Single layers compared by mean nearest-neighbour distance, electron affinity and band gap

I ran PBEsol calculations in the unnamed code for 10 single layers, and the table collects the resulting mean nearest-neighbour distance, electron affinity and band gap.

| crystal | mean nearest-neighbour distance (Å) | electron affinity (eV) | band gap (eV) |
|---|---|---|---|
| ZnCl2 | 2.4463 | 3.115 | 4.63 |
| MgCdBr4 | 2.6939 | 3.687 | 3.45 |
| WMo3Te8 | 2.7053 | 3.707 | 1.18 |
| Zr3SeS5 | 2.5550 | 5.297 | 0.80 |
| HfTiSe2S2 | 2.4833 | 5.491 | 0.00 |
| BiBrO | 2.6006 | 4.800 | 2.39 |
| ZrTe2I2 | 2.8399 | 4.337 | 0.99 |
| Ga6Te4SeS | 2.4843 | 3.611 | 1.62 |
| AlGaIn2Se4 | 2.5465 | 3.842 | 1.51 |
| ZrPtSnSe6 | 2.5598 | 4.986 | 0.69 |

As a rule of thumb, the band gap and the electron affinity pull in opposite directions here: where the band gap is larger, the electron affinity tends to be smaller. The rule does not hold for BiBrO compared with WMo3Te8. Its band gap is larger (2.39 eV versus 1.18 eV), but its electron affinity is larger (4.800 eV versus 3.707 eV).